# Calculated density of states near the Fermi level and defect formation energy of point defects in crystals that contain titanium

Calculated values of density of states near the Fermi level and defect formation energy for 9 point defects in crystals that contain titanium are collected in the table. The calculations used r2SCAN in VASP.

\begin{tabular}{lrrrr}
\hline
crystal & crystal structure & defect & DOS within 0.4 eV of the Fermi level (states/eV per atom) & defect formation energy (eV) \\
\hline
Ti2NbSi2 & P4/mbm & Nb vacancy, cell of 29 atoms & 0.569 & 3.6 \\
HfTi2NbN4 & C2/m & Ti-on-Nb antisite, cell of 32 atoms & 0.394 & -1.4 \\
Ti3WSi3Ge & Pm & Ti vacancy (next to 2 Ge, 4 Si and 6 Ti), cell of 31 atoms & 0.602 & 2.7 \\
HfTiSi2Ge2 & F222 & C interstitial, cell of 37 atoms & 0.323 & 1.4 \\
TiB2 & P6/mmm & N interstitial, cell of 25 atoms & 0.191 & 4.8 \\
Ti5AlSb2 & I4/mcm & Ti-on-Al antisite, cell of 32 atoms & 0.953 & 2.0 \\
TiTaCN & R3m & N-on-C antisite, cell of 28 atoms & 0.330 & -1.1 \\
Ti4Al2WC3 & R3m & W-on-Ti antisite (site 3 of 4), cell of 40 atoms & 0.374 & 1.0 \\
TiTaNb2C4 & P2/m & Ti-on-Ta antisite, cell of 32 atoms & 0.320 & -0.7 \\
\hline
\end{tabular}

Of the crystals in the table, the N interstitial in TiB2 has the highest defect formation energy, 4.8 eV, and the Ti-on-Nb antisite in HfTi2NbN4 the lowest defect formation energy, −1.4 eV. Here, knowing the density of states near the Fermi level of a crystal says little about its defect formation energy. For the 3 crystals that contain carbon, the mean defect formation energy comes to −0.3 eV. The other crystals give a mean of 2.2 eV.